In this experiment the mean nearest-neighbour distance, shear modulus and band gap of 17 crystals of space group R3m were computed with r2SCAN, and the unnamed code was used for all runs. The table collects the results.

| crystal | mean nearest-neighbour distance (Å) | shear modulus (GPa) | band gap (eV) |
|---|---|---|---|
| TaNbMoC2 | 2.159 | 148.50 | 0.00 |
| ZnSiN2 | 1.774 | 100.10 | 1.16 |
| Ti2GaNi2P | 2.369 | 89.59 | 0.66 |
| NbVCS | 2.229 | 88.93 | 0.00 |
| ZnGeN2 | 1.869 | 84.48 | 0.00 |
| ScZnAlO4 | 1.926 | 75.00 | 3.83 |
| Ti2InNi2P | 2.365 | 74.32 | 0.28 |
| MgAlInO4 | 1.939 | 73.60 | 3.31 |
| Si3Ge | 2.369 | 66.30 | 0.72 |
| ZnAlSeN | 2.087 | 57.65 | 0.00 |
| ZrTiPb2O6 | 2.053 | 32.24 | 3.00 |
| ZnAlSbSe | 2.514 | 30.30 | 0.59 |
| Zn2TeSe | 2.504 | 27.11 | 1.04 |
| BiSb7 | 2.927 | 21.10 | 0.00 |
| Cd2TeSe | 2.703 | 14.54 | 0.65 |
| Cd3HgTe3S | 2.672 | 14.29 | 0.73 |
| Hg2TeSe | 2.719 | 13.15 | 0.00 |

As a rule, where the shear modulus is higher, the mean nearest-neighbour distance is smaller. Ti2GaNi2P and ZrTiPb2O6 go against this tendency: Ti2GaNi2P has the higher shear modulus (89.59 GPa against 32.24 GPa), yet its mean nearest-neighbour distance is larger, 2.369 Å against 2.053 Å. A further exception is TaNbMoC2: its shear modulus of 148.50 GPa is higher than that of ZnGeN2 (84.48 GPa), yet its mean nearest-neighbour distance of 2.159 Å is larger than that of ZnGeN2, which is 1.869 Å.